**Lattice parameter b and lattice parameter a across crystals of space group C222 that contain oxygen**

This entry collects lattice parameter b and lattice parameter a of 14 crystals of space group C222 that contain oxygen. We calculated everything with PET-OMAD-S, using UPET.

\begin{tabular}{lrr}
\hline
crystal & b (Å) & a (Å) \\
\hline
MgZn5O6 & 13.66 & 4.555 \\
Zr3TiO8 & 10.43 & 5.554 \\
Zr2HfTiO8 & 10.41 & 5.541 \\
Ti2SnO6 & 10.21 & 5.744 \\
ZrHfTi2O8 & 10.11 & 5.476 \\
ZrSi2O6 & 9.91 & 5.174 \\
HfTi3O8 & 9.87 & 5.383 \\
HfSi2O6 & 9.84 & 5.179 \\
Ge2SnO6 & 9.77 & 5.502 \\
Ti2GeO6 & 9.67 & 5.663 \\
TiSi2O6 & 9.43 & 5.155 \\
Si2GeO6 & 9.05 & 5.142 \\
TaNb3O8 & 8.75 & 5.696 \\
Ti2CO6 & 8.63 & 5.467 \\
\hline
\end{tabular}

Lattice parameter a and lattice parameter b look unrelated in this set, at least as far as we can tell from the table. MgZn5O6 comes out with the largest lattice parameter b, 13.66 Å. The smallest lattice parameter b belongs to Ti2CO6, at 8.63 Å.